## Crystals of space group Pnnm: maximum zone-centre phonon frequency without LO shift, lattice parameter a and minimum optical phonon frequency

Calculations with SevenNet at the SevenNet-0 level furnish the maximum zone-centre phonon frequency without LO shift, lattice parameter a and minimum optical phonon frequency of the 11 crystals of space group Pnnm collected in the following table. It should be borne in mind that the mean atomic mass follows from the formula rather than from the calculations.

| crystal | max. phonon at Γ, no LO shift (cm⁻¹) | a (Å) | mean atomic mass (u) | min. optical phonon at Γ (cm⁻¹) |
|---|---|---|---|---|
| CoB4 | 915.82 | 4.594 | 20.43 | 92.5 |
| MgCl2 | 285.03 | 5.983 | 31.74 | 41.2 |
| AlGaCu2O4 | 750.01 | 5.108 | 35.97 | 51.9 |
| CaCl2 | 235.51 | 6.461 | 36.99 | 22.1 |
| Ca3In2P4 | 289.81 | 6.478 | 52.64 | 38.7 |
| RuAs2 | 228.48 | 5.487 | 83.64 | 63.5 |
| NiCuSn2 | 228.60 | 5.101 | 89.91 | 33.5 |
| CoCuSn2 | 228.99 | 5.152 | 89.97 | 47.4 |
| Ca3In2Sb4 | 145.74 | 6.837 | 92.99 | 11.8 |
| CuPdSn2 | 207.83 | 5.298 | 101.85 | 41.2 |
| Ca3In2Bi4 | 130.32 | 6.858 | 131.75 | 14.9 |

In most cases, the crystal with the higher mean atomic mass of a given pair is the one with the lower maximum zone-centre phonon frequency without LO shift. Compare CoCuSn2 with RuAs2. With 89.97 u against 83.64 u, CoCuSn2 has a higher mean atomic mass, yet its maximum zone-centre phonon frequency without LO shift of 228.99 cm⁻¹ is higher than the 228.48 cm⁻¹ of RuAs2. The maximum zone-centre phonon frequency without LO shift is highest for CoB4, with 915.82 cm⁻¹, and lowest for Ca3In2Bi4, with 130.32 cm⁻¹.